## Table of minimum direct gap and mean nearest-neighbour distance for films with (001) faces

VASP calculations with r2SCAN supplied the minimum direct gap and mean nearest-neighbour distance of the 13 films with (001) faces tabulated below.

```
crystal       crystal structure    film  minimum direct gap (eV)  mean nearest-neighbour distance (Å)
CsI3(001)                  Pnma   5.0 Å                      2.4                               3.1545
PbTe(001)             rock salt  19.3 Å                      1.3                               3.1067
SnTe(001)             rock salt  15.7 Å                      0.5                               3.0426
LuAgSe2(001)         P2_12_12_1  20.1 Å                      1.6                               2.6740
CdO(001)              rock salt  14.1 Å                      1.5                               2.3582
HfSnO4(001)              P2_1/c  10.7 Å                      3.0                               2.0091
TaInO4(001)                P2/c  10.3 Å                      3.3                               1.9419
MgGeO3(001)                Pnma   7.4 Å                      2.4                               1.8962
Ta2O5(001)                 C2/c  10.7 Å                      3.4                               1.8628
YAsO4(001)               I4_1/a   8.4 Å                      4.6                               1.8030
SiGeO4(001)              P2_1/c   7.0 Å                      3.6                               1.6949
MgSiO3(001)                C2/c   4.9 Å                      4.1                               1.6896
SiO2(001)                  C2/c  13.7 Å                      2.7                               1.5855
```

The minimum direct gap and the mean nearest-neighbour distance mostly move in opposite directions in this table. Ta2O5(001) runs against this tendency: its minimum direct gap of 3.4 eV is larger than that of SiO2(001) (2.7 eV), yet its mean nearest-neighbour distance, 1.8628 Å, is larger than the 1.5855 Å of SiO2(001).